Each row of the table is one of 16 crystals that contain lead, and the columns give its effective electron mass, band gap and effective hole mass. The numbers were calculated in VASP with LAK.

```
crystal	structure	electron mass (mₑ)	band gap (eV)	hole mass (mₑ)
Cs4SnPb3Br12	Im-3m	0.24	1.95	0.18
HfTiPb2O6	Imm2	1.07	2.93	0.57
ZrAl2PbO6	R32	1.38	2.59	1.43
Sr2SnPbO6	Fm-3m	0.13	0.39	1.12
HfTi2Pb3O9	P4mm	0.96	2.21	0.58
PbF2	P4_12_12	0.69	4.80	2.62
SnPbB2O6	R-3	0.52	4.27	1.94
KPbCl3	cubic perovskite	0.31	2.86	0.25
ZrHfPb2O6	I4mm	0.34	2.85	0.64
PbCl2	P4_2/mnm	0.67	3.64	1.45
WPb2O5	C2/m	1.09	3.36	2.03
K2GePbO4	C2	1.24	3.30	4.50
CaPbO3	I4/mcm	0.18	0.42	1.33
WMoPb2O8	I-4	1.22	3.36	1.49
Ca2ZrPbO6	Fm-3m	0.39	3.25	1.35
ZnPbS2	R-3m	0.24	0.89	0.41
```

Of the crystals listed, PbF2 has the largest band gap (4.80 eV) and Sr2SnPbO6 the smallest (0.39 eV). As a rule, the effective hole mass is larger where the band gap is larger. This is a tendency, not a strict law. Compare KPbCl3 with CaPbO3. Although KPbCl3 has the larger band gap (2.86 eV, against 0.42 eV), its effective hole mass of 0.25 mₑ is smaller than the 1.33 mₑ of CaPbO3. With band gaps of 3.36 eV and 3.30 eV, WPb2O5 and K2GePbO4 are nearly alike in this respect. Their effective hole masses, however, are 2.03 mₑ and 4.50 mₑ. These results do not establish that every crystal in the set can be made, and some of them exist only on paper.